## A table of density of states near the Fermi level and degree of spin polarisation near the Fermi level for crystals of three elements

The following table gives 14 crystals of three elements together with their density of states near the Fermi level and degree of spin polarisation near the Fermi level, as obtained from PBEsol calculations run in GPAW.

| crystal | structure | DOS within 0.2 eV of the Fermi level (states/eV per atom) | degree of spin polarisation (%) |
|---|---|---|---|
| CrSnF6 | R-3 | 0.255 | 7.3 |
| MnCoNi2 | Pmmm | 1.249 | 7.6 |
| ZrHfFe4 | F-43m | 0.840 | 11.1 |
| MnBe2Co | Heusler | 0.403 | 27.5 |
| CoNiRu | Pmm2 | 1.284 | 28.4 |
| MnFeNi6 | Pmm2 | 1.033 | 35.4 |
| Mn3FeSi4 | R3 | 0.763 | 37.5 |
| CrWN2 | P3m1 | 0.473 | 41.2 |
| V2FeRu | P4/mmm | 1.238 | 44.1 |
| Fe2Co3Cu3 | P-4m2 | 0.687 | 50.0 |
| Mg4MoN4 | P-43m | 0.535 | 56.7 |
| Ga2Fe6C | P4/mmm | 0.734 | 64.3 |
| Ni6AuHg | P-6m2 | 1.395 | 66.1 |
| ScVAs2 | R-3m | 0.969 | 72.3 |

If you compare the degree of spin polarisation near the Fermi level with the density of states near the Fermi level crystal by crystal, no clear trend appears. Compare MnCoNi2 and V2FeRu. Their density of states near the Fermi level is very similar, 1.249 states/eV per atom against 1.238 states/eV per atom, while the degree of spin polarisation near the Fermi level is 7.6 % for MnCoNi2 and 44.1 % for V2FeRu.